Calculated minimum optical phonon frequency and volume per atom of crystals of four elements

The table below lists the minimum optical phonon frequency and volume per atom of 15 crystals of four elements, as calculated with PET-OMat-S+D3(BJ) in UPET 0.3.1.

```
crystal               min. optical phonon at Γ (cm⁻¹)  volume per atom (Å³)
SiSnSe2S2 (Pm)                                  91.70                22.253
TiSn3SeS7 (Cm)                                  58.56                21.977
Al3Ga5Sb6As2 (Pm)                               34.57                27.390
Cs2SrZnBr6 (I4/m)                               22.31                34.939
NaLaMg4Sb4 (P2/m)                               59.52                28.047
CsNaPb2Br6 (P4/mmm)                             14.55                42.366
Ta2NbPO10 (Pmm2)                              -544.21                11.667
In4BSb2P3 (Cm)                                 -96.86                25.083
AsPN2Cl4 (Cm)                                   35.96                23.606
Zn2SiGeSe6 (R3)                                 55.79                21.671
TiWBi2O8 (C2)                                   76.61                12.946
Cs2Cd3As2Se (P6/mmm)                           -34.25                62.140
LuY2Ni3Sb3 (P3m1)                               83.21                20.249
ScSb3Te2Se4 (R3m)                               21.50                27.422
K2TlAgF6 (Fm-3m)                              -100.42                18.523
```

Of all entries, the minimum optical phonon frequency is highest for SiSnSe2S2 and lowest for Ta2NbPO10, the values being 91.70 cm⁻¹ and -544.21 cm⁻¹ respectively. Comparing the volume per atom with the minimum optical phonon frequency across the table reveals no evident trend. Averaged over the 3 crystals that contain phosphorus, the minimum optical phonon frequency is -201.70 cm⁻¹. For the others it is 31.97 cm⁻¹.

Negative entries in this table of phonon frequencies represent imaginary frequencies. Where such a value appears, the structure is not stable in the form considered.